Calculated elastic constant C44 and volume per atom for crystals of space group I4/mmm

The table lists the elastic constant C44 and volume per atom of 10 crystals of space group I4/mmm, calculated with EAM in LAMMPS.

| crystal | C44 (GPa) | volume per atom (Å³) |
|---|---|---|
| Fe2CoNi | 97.0 | 11.368 |
| Fe2CoPt | 86.2 | 11.896 |
| Ni2Au | 83.4 | 13.023 |
| FeNi2Pd | 82.8 | 12.221 |
| Fe2CoPd | 80.0 | 12.493 |
| CoCu8 | 79.7 | 11.751 |
| Ni5Au3 | 66.8 | 13.316 |
| AgPd3 | 62.5 | 15.162 |
| Cu4Ag5 | 53.9 | 15.182 |
| ZrAl3 | 9.0 | 18.477 |

In this set, the elastic constant C44 is highest for Fe2CoNi (97.0 GPa) and lowest for ZrAl3 (9.0 GPa). Crystals with a larger volume per atom tend to have a lower elastic constant C44. Ni2Au runs against this trend: its volume per atom is larger than that of CoCu8 (13.023 Å³ against 11.751 Å³), yet its elastic constant C44, at 83.4 GPa, is higher than the 79.7 GPa of CoCu8.